Calculations with PBEsol, carried out in VASP 6.6.1, provide the work function and maximum atomic spin moment of the 9 films with (100) faces listed in the table below.

```
crystal          crystal structure                    film  work function (eV)  max. spin moment of an atom (μB)
NiCu(100)                        –  8 Å, Cu at the surface                5.16                               0.3
NiCu2(100)                    Immm                   3.7 Å                4.59                               0.5
NaNiO2(100)                   C2/m                  10.1 Å                5.18                               0.7
AlCoRu(100)                   I4mm                   5.7 Å                4.67                               1.1
Co2Ru(100)                    C2/m                   9.0 Å                4.62                               1.7
HfMnAl2Ge2(100)                  –  8 Å, Hf at the surface                3.56                               2.2
MnCoTeC(100)                Pmn2_1                   7.4 Å                4.42                               2.9
NdMn2Si2(100)               I4/mmm                   3.9 Å                3.88                               3.1
Mn2FeSn(100)                  Ama2                   6.3 Å                4.50                               3.2
```

The maximum atomic spin moment ranges from 0.3 μB for NiCu(100) to 3.2 μB for Mn2FeSn(100). The work function and the maximum atomic spin moment tend to move in opposite directions: crystals with a larger work function mostly show a smaller maximum atomic spin moment. Mn2FeSn(100) departs from this tendency: its work function is larger than that of HfMnAl2Ge2(100) (4.50 eV against 3.56 eV), yet its maximum atomic spin moment is larger (3.2 μB against 2.2 μB). Although the work function of NiCu2(100) (4.59 eV) is close to that of Co2Ru(100) (4.62 eV), the two differ markedly in maximum atomic spin moment, with 0.5 μB and 1.7 μB. A mean maximum atomic spin moment of 2.9 μB is found for the 4 crystals that contain manganese, compared with 0.9 μB for the rest of the table.